For 8 crystals of four elements, we report the minimum direct gaps as obtained from calculations with PW91, run in GPAW 26.7.0. The geometries come from an earlier relaxation with PBEsol and were kept as they were for the present calculations. The mean atomic mass listed here follows from the formula and is therefore independent of the calculations.

```
crystal      structure  mean atomic mass (u)  minimum direct gap (eV)
Hg2Pb2TeSe3         Pm                 147.5                    0.661
MgPbTeSe           R3m                 109.5                    0.957
Sr2TeSeO6           Pm                  47.8                    2.771
Sc2CuAgCl8         P-4                  45.4                    2.207
Li2HIO            Pnma                  31.6                    4.527
BaTiB2O6           R-3                  30.3                    2.455
ScAl2GaO6           R3                  26.5                    4.691
ScGaSi2O7           C2                  25.7                    4.219
```

The minimum direct gap is largest for ScAl2GaO6, with 4.691 eV, and smallest for Hg2Pb2TeSe3, with 0.661 eV. Looking at the mean atomic mass and the minimum direct gap side by side, one tends to fall as the other rises: a higher mean atomic mass mostly comes with a smaller minimum direct gap. An example that runs the other way is Sr2TeSeO6, whose mean atomic mass of 47.8 u is higher than the 45.4 u of Sc2CuAgCl8, while its minimum direct gap, 2.771 eV, is larger than the 2.207 eV found for Sc2CuAgCl8. The mean minimum direct gap is 3.733 eV among the 5 crystals that contain oxygen and 1.275 eV among the rest.